## Calculated values of outward shift of the neighbours, defect formation energy and maximum shift of a host atom for lanthanum vacancies

For 13 lanthanum vacancies, the outward shift of the neighbours, defect formation energy and maximum shift of a host atom were calculated with SevenNet-l3i5, using SevenNet. The results are collected in the following table.

| crystal | crystal structure | defect | mean outward shift of neighbours (Å) | defect formation energy (eV) | max. shift of a host atom (Å) |
|---|---|---|---|---|---|
| La3YO6 | P3m1 | La vacancy (site 1 of 3), cell of 39 atoms | 0.40 | 11.6 | 1.250 |
| La5YO9 | Cm | La vacancy (site 1 of 5), cell of 44 atoms | 0.32 | 11.3 | 1.039 |
| LaNbO4 | I4_1/a | La vacancy, cell of 23 atoms | 0.25 | 14.0 | 0.630 |
| LaMg2Te3F | P-6m2 | La vacancy, +1.6% biaxial strain in the (0001) plane, cell of 27 atoms | 0.44 | 5.8 | 0.441 |
| La4B2N5 | C2/m | La vacancy (10-fold site), cell of 32 atoms | 0.14 | 3.6 | 0.331 |
| LaAlO3 | R-3c | La vacancy, cell of 39 atoms | 0.10 | 11.7 | 0.175 |
| LaGa6Pd | P4/mmm | La vacancy, cell of 31 atoms | -0.04 | 3.0 | 0.153 |
| LaSi | Pnma | La vacancy, cell of 31 atoms | 0.07 | 0.9 | 0.137 |
| LaPb3 | P4/mmm | La vacancy, +1% biaxial strain in the (001) plane, cell of 31 atoms | -0.12 | 2.3 | 0.135 |
| LaRhSi3 | I4mm | La vacancy, cell of 24 atoms | -0.01 | 3.7 | 0.092 |
| LaNi2Ge2 | I4/mmm | La vacancy, cell of 24 atoms | 0.01 | 3.8 | 0.091 |
| La2Al2I | P6_3/mmc | La vacancy, cell of 29 atoms | 0.02 | 2.0 | 0.085 |
| LaRu2Si2 | I4/mmm | La vacancy, cell of 24 atoms | 0.01 | 4.1 | 0.044 |

Among the crystals of the table, the La vacancy in LaMg2Te3F had the largest outward shift of the neighbours, at 0.44 Å, and the La vacancy in LaPb3 the smallest, at -0.12 Å. In most cases, a crystal with a larger outward shift of the neighbours than another also had a larger maximum shift of a host atom. An exception was found in the La vacancy in La2Al2I and the La vacancy in LaGa6Pd. Although the outward shift of the neighbours was larger for the La vacancy in La2Al2I (0.02 Å) than for the La vacancy in LaGa6Pd (-0.04 Å), the maximum shift of a host atom of the La vacancy in La2Al2I was smaller: 0.085 Å against 0.153 Å.